We ran r2SCAN+SOC calculations in VASP for 17 crystals of two elements, and the table gives their densities of states near the Fermi level. Before these calculations, the structures were relaxed with PBEsol. The column for mean atomic mass is taken from the formula, not from the calculations.

| crystal | structure | DOS within 0.2 eV of the Fermi level (states/eV per atom) | mean atomic mass (u) |
|---|---|---|---|
| NiS | NiAs type | 0.601 | 45 |
| Al3Ag | P4/mmm | 0.325 | 47 |
| YS | rock salt | 0.424 | 60 |
| NbS | NiAs type | 0.629 | 62 |
| CeSi | Pnma | 2.186 | 84 |
| ZrSe | NiAs type | 0.334 | 85 |
| LaS | rock salt | 0.527 | 85 |
| Si3Sn7 | Imm2 | 0.481 | 92 |
| TaN | NiAs type | 0.148 | 97 |
| TaN | WC type | 0.019 | 97 |
| AgRu3 | P4/mmm | 1.220 | 103 |
| TaS | NiAs type | 0.563 | 107 |
| HfSe | NiAs type | 0.274 | 129 |
| RhPb | CsCl type | 1.099 | 155 |
| CaTl3 | Cu3Au type | 0.472 | 163 |
| CaPb3 | Cu3Au type | 0.386 | 165 |
| PtPb4 | P4/nbm | 0.475 | 205 |

The density of states near the Fermi level ranges from 0.019 states/eV per atom for TaN (WC type) up to 2.186 states/eV per atom for CeSi. Sorting the crystals by mean atomic mass leaves the densities of states near the Fermi level without a clear trend. For CeSi and ZrSe the mean atomic mass is almost the same, 84 u and 85 u, but the densities of states near the Fermi level differ clearly, at 2.186 states/eV per atom and 0.334 states/eV per atom.